This report covers 12 crystals of space group P4mm that contain gold. Their elastic constant C33 and elastic constant C12 were obtained from PET-OMat-S calculations carried out with UPET. Unlike the other columns, the mean atomic mass needs no calculation. It follows from the formula.

| crystal | C33 (GPa) | C12 (GPa) | mean atomic mass (u) |
|---|---|---|---|
| ZrInCoAu | 124.2 | 72.88 | 115.49 |
| Au5Pd3 | 165.4 | 120.82 | 163.01 |
| Cd3CoAgAu3 | 118.6 | 80.84 | 136.87 |
| BaTaAl4Au4 | 100.5 | 65.90 | 121.41 |
| Au5Pt3 | 189.5 | 133.16 | 196.26 |
| BaHfAl4Au4 | 97.2 | 56.29 | 121.16 |
| Co3Au5 | 153.4 | 112.22 | 145.21 |
| Fe2Co3Au3 | 175.2 | 127.79 | 109.92 |
| TiZn2Ni2Au | 155.3 | 140.24 | 82.16 |
| ZrInNiAu | 135.6 | 77.88 | 115.43 |
| BaTiAl4Au4 | 88.5 | 54.57 | 108.10 |
| Ni3Au5 | 162.7 | 140.74 | 145.12 |

- The elastic constant C12 spans the range from 54.57 GPa for BaTiAl4Au4 to 140.74 GPa for Ni3Au5.
- If you compare two crystals from the table, the one with the higher elastic constant C33 usually also has the higher elastic constant C12.
- Compare Au5Pd3 with TiZn2Ni2Au. Although Au5Pd3 has a higher elastic constant C33 (165.4 GPa versus 155.3 GPa), its elastic constant C12 is lower (120.82 GPa versus 140.24 GPa).
- Au5Pt3 and Ni3Au5 do not follow the tendency either. With 189.5 GPa for Au5Pt3 and 162.7 GPa for Ni3Au5, the elastic constant C33 is higher for Au5Pt3, while the elastic constant C12 is lower for Au5Pt3, at 133.16 GPa against 140.74 GPa.
- Of the crystals in the table, 3 contain aluminium. Their mean elastic constant C12 is 58.92 GPa, while the others have a mean of 111.84 GPa.